This table contains calculated formation energy, density and volume per atom for 9 crystals that contain chlorine. Method: SevenNet-0+D3(BJ). Code: SevenNet.

```
crystal,structure,formation energy (eV/atom),density (g/cm³),volume per atom (Å³)
Ti2BrN2Cl,Pmm2,-1.63,3.9,17.07
ZrTiN2Cl2,Pmm2,-1.73,3.6,18.18
Hf2Ti2Br3N4Cl,Pm,-1.75,5.7,18.94
CaZnCl4,P2/m,-1.91,2.8,24.24
CdCl2,R-3m,-1.25,4.0,25.41
Mg2Br3Cl,P2/m,-1.83,3.5,25.81
SbI3Cl3F5,P1,-1.25,3.7,26.57
Cs2Cu2Br3Cl3,Cm,-1.20,4.4,27.74
Cs2TiBr2Cl4,Imm2,-1.96,3.6,31.77
```

No trend linking density to volume per atom is evident in the data. The density of a crystal is the mean atomic mass over the volume per atom. For mass in u and volume in Å³, the factor 1.6605 converts the quotient to g/cm³. Crystals that contain nitrogen (3 in the table) average 18.06 Å³ in volume per atom, against 26.92 Å³ for the others.